This screening covers 6 point defects in crystals that contain tungsten. For each crystal, the distance to the site's neighbours, maximum gap near the Fermi level and change in volume per atom were computed at the PBE+D3(BJ) level using VASP 6.6.1.

```
crystal    crystal structure                      defect  mean distance to neighbours (Å)  max. gap near the Fermi level (eV)  change in volume (%)
WMo3Se4S4               P3m1                     8.33% P                           2.4138                                 0.2                 -1.01
WSeS                   P-6m2   P-doped, cell of 24 atoms                           2.4303                                 0.6                 -0.79
W2SeS3                  P3m1   P-doped, cell of 24 atoms                           2.4251                                 0.7                 -0.77
W3MoSe7S                P3m1  Br-doped, cell of 48 atoms                           2.6166                                 0.6                 -0.03
WMo3S8                 P-6m2                    4.17% Br                           2.6313                                 0.3                  0.72
W4TeSe7                 P3m1   I-doped, cell of 48 atoms                           2.7735                                 0.3                  0.80
```

The change in volume per atom of I-doped W4TeSe7 is the largest in this set, at 0.80 %. At the other end, WMo3Se4S4 with 8.33% P has a change in volume per atom of -1.01 %. Sorting by distance to the site's neighbours roughly sorts the crystals by change in volume per atom as well. Where the distance to the site's neighbours is larger, the change in volume per atom is usually larger. The trend does not hold for P-doped WSeS and P-doped W2SeS3. P-doped WSeS has a larger distance to the site's neighbours than P-doped W2SeS3 (2.4303 Å and 2.4251 Å). Its change in volume per atom of -0.79 % is still smaller than the -0.77 % of P-doped W2SeS3.